## Results for crystals that contain phosphorus: estimated Vickers hardness, mean nearest-neighbour distance and elastic constant C11

This table gives the estimated Vickers hardness, mean nearest-neighbour distance and elastic constant C11 for 14 crystals that contain phosphorus. The values come from calculations with PET-OMAD-S, done in UPET 0.3.1.

| crystal | structure | estimated Vickers hardness (GPa) | mean nearest-neighbour distance (Å) | C11 (GPa) |
|---|---|---|---|---|
| B4AsPN2 | P-42m | 24 | 1.753 | 369.33 |
| GaBSbP | R3m | 8 | 2.131 | 167.43 |
| Al3GaP4 | P-43m | 7 | 2.364 | 120.55 |
| Ga4SbP3 | P-43m | 6 | 2.409 | 106.92 |
| Al2AsP | R3m | 6 | 2.392 | 136.57 |
| Al3As2P | P3m1 | 6 | 2.411 | 130.21 |
| Ga4SbAs2P | P-42m | 6 | 2.439 | 96.52 |
| In4AsPN2 | P-42m | 6 | 2.309 | 121.74 |
| Al4SbP2N | P-4m2 | 5 | 2.255 | 130.82 |
| AlInP2 | P-4m2 | 5 | 2.421 | 128.80 |
| Al5SbAs2P2 | R3m | 5 | 2.425 | 117.25 |
| AlIn5P6 | P-4m2 | 5 | 2.503 | 117.24 |
| Ga2In4As3P3 | P3m1 | 4 | 2.482 | 105.98 |
| In2AsP | R3m | 4 | 2.569 | 102.91 |

Of all crystals in the table, B4AsPN2 has the highest elastic constant C11, at 369.33 GPa. The lowest elastic constant C11 belongs to Ga4SbAs2P, at 96.52 GPa. Crystals with a higher elastic constant C11 mostly have a smaller mean nearest-neighbour distance. There are exceptions. The tendency fails for Al3As2P and Al3GaP4. Of the two, Al3As2P has the higher elastic constant C11, with 130.21 GPa against 120.55 GPa. But the mean nearest-neighbour distance of Al3As2P is larger: 2.411 Å against 2.364 Å. If only the 3 crystals that contain nitrogen are counted, the mean elastic constant C11 is 207.30 GPa. The other crystals give a mean of 120.94 GPa.